# Table of formation energy and band gap for crystals that contain indium

The table below gives the formation energy and band gap of 7 crystals that contain indium, calculated with PBEsol in SIESTA 5.4.2. Mean atomic masses are taken from the formulae and do not come from the calculations.

| crystal | structure | formation energy (eV/atom) | mean atomic mass (u) | band gap (eV) |
|---|---|---|---|---|
| Ca3In2Bi4 | Pnnm | −0.570 | 131.75 | 0.00 |
| In2Ag2Te3S | C2 | −0.236 | 107.53 | 0.18 |
| InBSb2 | C222 | 0.514 | 92.29 | 0.00 |
| Al2In4B2Sb3As5 | Amm2 | 0.009 | 79.67 | 0.00 |
| CsRbInAgF6 | F-43m | −2.557 | 55.51 | 1.59 |
| Ga3InN4 | P-43m | −0.550 | 47.50 | 1.00 |
| Y2Sc2AlInN6 | C2 | −1.620 | 41.13 | 0.93 |

Where the formation energy is higher, the band gap is generally smaller. One departure from the tendency involves In2Ag2Te3S and Ca3In2Bi4. Although In2Ag2Te3S has the higher formation energy of the two, at −0.236 eV/atom against −0.570 eV/atom, its band gap of 0.18 eV is larger than the 0.00 eV of Ca3In2Bi4. Calculations of this kind do not show whether all of these crystals can be made, and some of them exist only on paper.